Calculated values of formation energy, effective hole mass and band gap for 11 crystals of four elements follow. Method: PBEsol. Program: GPAW.

```
crystal     structure  formation energy (eV/atom)  hole mass (mₑ)  band gap (eV)
ZrHfTi2O8       I-4m2                      −3.225           3.501          3.514
Ag2GePbO4        Ama2                      −0.907           2.543          1.265
BaSrAs4O12       P2/m                      −1.815           2.410          3.364
BaSrTe4O12       Amm2                      −1.628           2.225          1.951
Y2TaNbO8           P2                      −3.308           1.764          3.541
Ba2BiSbO6         R-3                      −2.109           0.797          1.809
Al2Ag2SeS3         C2                      −0.709           0.544          1.604
Mg6Te2SeS3       P3m1                      −1.148           0.490          1.377
TaPb2SbO6        Amm2                      −1.685           0.479          0.508
ZnAg2SnS4         I-4                      −0.405           0.189          0.370
Cd4Te2SeS          Cm                      −0.459           0.173          0.396
```

- As a rule, the formation energy is lower where the band gap is larger.
- Al2Ag2SeS3 and TaPb2SbO6 run against the tendency. Al2Ag2SeS3 has the larger band gap, 1.604 eV against 0.508 eV, yet the higher formation energy, −0.709 eV/atom against −1.685 eV/atom.
- Y2TaNbO8 has the largest band gap in the table (3.541 eV), ZnAg2SnS4 the smallest band gap (0.370 eV).